### Calculated density of states near the Fermi level and mean nearest-neighbour distance of crystals with the Heusler structure

Each of the 10 crystals with the Heusler structure below appears with its density of states near the Fermi level and mean nearest-neighbour distance. The values come from calculations with r2SCAN in GPAW 26.7.0.

```
crystal  DOS within 0.2 eV of the Fermi level (states/eV per atom)  mean nearest-neighbour distance (Å)
LiMg2Hg                                                        0.2                                2.921
MnAlCu2                                                        0.3                                2.566
YInCu2                                                         0.3                                2.856
Co2ReGe                                                        0.3                                2.545
Al2NiRu                                                        0.4                                2.536
ScGa2Ru                                                        0.4                                2.707
AlCu2Ru                                                        0.6                                2.549
TiPd2Sn                                                        0.6                                2.782
TiInNi2                                                        0.8                                2.626
TaV2W                                                          1.2                                2.700
```

At the top of the range in mean nearest-neighbour distance stands LiMg2Hg with 2.921 Å. At the bottom stands Al2NiRu with 2.536 Å. Knowing the mean nearest-neighbour distance of a crystal here tells little about its density of states near the Fermi level. ScGa2Ru and TaV2W have nearly the same mean nearest-neighbour distance, 2.707 Å and 2.700 Å, but their density of states near the Fermi level differs clearly: 0.4 states/eV per atom against 1.2 states/eV per atom.